Listed below are 12 crystals of space group Cm together with their formation energy, density and volume per atom, as calculated in VASP at the PBEsol level. The mean atomic mass is simply read off from the formula of each crystal, not obtained from the calculations.

```
crystal	mean atomic mass (u)	formation energy (eV/atom)	density (g/cm³)	volume per atom (Å³)
TaNbAsN	91	-0.77	10.95	13.75
Al3Ga3AsN5	36	-0.72	4.80	12.55
LiAsSe2	60	-0.56	4.84	20.57
Li4AsP3Se8	52	-0.52	4.32	19.87
Ta2MoSi5Ge	75	-0.48	8.66	14.29
NbW3Si7Ge	76	-0.44	9.15	13.81
SnSeS	77	-0.38	5.13	24.78
GaAuHg2Se3S	117	-0.25	7.64	25.44
Hg4Se3S	134	-0.18	7.90	28.14
AlGa3Bi2As2	100	-0.09	6.20	26.92
Ga2In5Ag3Au2	119	-0.02	9.77	20.28
Si21GeSn2	37	0.06	2.95	21.14
```

The volume per atom ranges from 12.55 Å³ for Al3Ga3AsN5 up to 28.14 Å³ for Hg4Se3S. There is a tendency, rather than a strict rule, for a larger volume per atom to accompany a higher formation energy. The trend does not hold for LiAsSe2 and NbW3Si7Ge. Although the volume per atom of LiAsSe2 is larger (20.57 Å³ against 13.81 Å³), its formation energy of -0.56 eV/atom is lower than the -0.44 eV/atom of NbW3Si7Ge. Of the crystals in the table, 3 contain sulfur. Their volume per atom averages 26.12 Å³, against 18.13 Å³ for the others. Although LiAsSe2 and Ga2In5Ag3Au2 are almost matched in volume per atom (20.57 Å³ versus 20.28 Å³), they are well apart in formation energy (-0.56 eV/atom versus -0.02 eV/atom).